### Results for crystals that contain lanthanum: densities of states near the Fermi level

Using WC in FLEUR, we computed the densities of states near the Fermi level of 7 crystals that contain lanthanum. The table summarizes these results. The geometries come from an earlier relaxation with PBEsol. We list the mean atomic mass for reference. It derives from the formula, not from the calculations.

\begin{tabular}{lrr}
\hline
crystal & mean atomic mass (u) & DOS within 0.2 eV of the Fermi level (states/eV per atom) \\
\hline
LaMn2Ag3 (P6/mmm) & 95.40 & 0.817 \\
LaS (rock salt) & 85.48 & 0.558 \\
LaIn3 (Cu3Au type) & 120.84 & 0.525 \\
LaRu2As2 (I4/mmm) & 98.18 & 0.516 \\
LaAl4 (I4/mmm) & 49.37 & 0.495 \\
LaPd2P2 (I4/mmm) & 82.74 & 0.302 \\
La2AgAuSb4 (P-4m2) & 133.71 & 0.277 \\
\hline
\end{tabular}

LaMn2Ag3 has the highest density of states near the Fermi level in the table, at 0.817 states/eV per atom. La2AgAuSb4 has the lowest, at 0.277 states/eV per atom. The mean atomic mass and the density of states near the Fermi level show no clear relation in this table.